### Crystals of space group Im-3m: volume per atom and density

Listed here are 18 crystals of space group Im-3m, each with its volume per atom and density as calculated in VASP at the PBEsol level.

```
crystal      volume per atom (Å³)  density (g/cm³)
Te3Se                        28.8            6.652
NiHg4                        22.0           13.023
V3Sb7                        21.2            7.889
In7Pt3                       21.1           10.934
Cd7Pt3                       20.7           11.002
Ga7Pd3                       16.7            8.046
Ir3Ge7                       16.3           11.024
Ti3NbAl12                    15.5            3.762
WMo7                         15.4           11.537
Ba4ZrHf3O12                  14.4            7.868
Ta3NbRh12                    14.2           13.652
Ga4FeIr3                     13.3           14.224
Al4RhRu3                     13.2            8.110
Nb4Co7Ge6                    13.1            9.080
Ti4FeCo3                     12.6            6.997
K3W4O12                      12.4            7.337
Ta3NbFe12                    11.9           11.378
ZnNi12Ge3                    10.9            9.360
```

Te3Se shows the largest volume per atom in this set, 28.8 Å³, and ZnNi12Ge3 the smallest, 10.9 Å³. The volume per atom does not follow the density in any recognisable pattern across this set. Mean atomic mass divided by volume per atom gives the density, and for masses in u and volumes in Å³ the conversion to g/cm³ is a factor of 1.6605.